Band gaps of crystals that contain lithium

This table covers 9 crystals that contain lithium. The columns give band gaps, calculated with AM05 in Quantum ESPRESSO 7.5. These calculations start from structures relaxed with another method, PBE. The mean atomic mass follows directly from the formula. It was not calculated.

```
crystal	mean atomic mass (u)	band gap (eV)
Li2NbBiO6 (Amm2)	41	0.3
Li2MnMo3O8 (P6_3mc)	35	0.4
Li2TaNbS6 (R3)	48	0.8
Li2BiAsO6 (R3)	39	1.6
K2NaLiAu4S4 (Imm2)	85	2.1
Li2NbVO6 (Amm2)	25	2.2
KLiTa2O6 (R3)	50	2.7
NaLiI6O16 (P-4)	44	3.1
Li2TaNbO6 (R3)	38	3.5
```

In this table, the mean atomic mass does not follow the band gap in any clear way.